Below are the change in volume per atom, gap between filled and empty levels and distance to the site's neighbours of 6 oxygen-doped crystals. All values were calculated with rVV10 using the unnamed code.

```
crystal  crystal structure                     defect  change in volume (%)  gap between filled and empty levels (eV)  mean distance to neighbours (Å)
InSbS                 C2/m  O-doped, cell of 36 atoms                -1.085                                     0.565                            2.178
WMo3S8               P-6m2  O-doped, cell of 36 atoms                -1.176                                     0.741                            2.105
GeSe                  Pnma  O-doped, cell of 32 atoms                -1.476                                     0.965                            2.042
MnCl2                 R-3m  O-doped, cell of 36 atoms                -1.834                                     0.521                            1.971
BN                   P-6m2  O-doped, cell of 48 atoms                -0.612                                     0.000                            1.495
C                     Fmmm  O-doped, cell of 48 atoms                -0.184                                     0.000                            1.491
```

Of the crystals in the table, O-doped InSbS has the largest distance to the site's neighbours, at 2.178 Å, and O-doped C the smallest, at 1.491 Å. Where the gap between filled and empty levels is larger, the distance to the site's neighbours is usually larger too. The trend does not hold for O-doped GeSe compared with O-doped InSbS. With 0.965 eV against 0.565 eV, O-doped GeSe has the larger gap between filled and empty levels, but its distance to the site's neighbours of 2.042 Å is smaller than that of O-doped InSbS, which is 2.178 Å.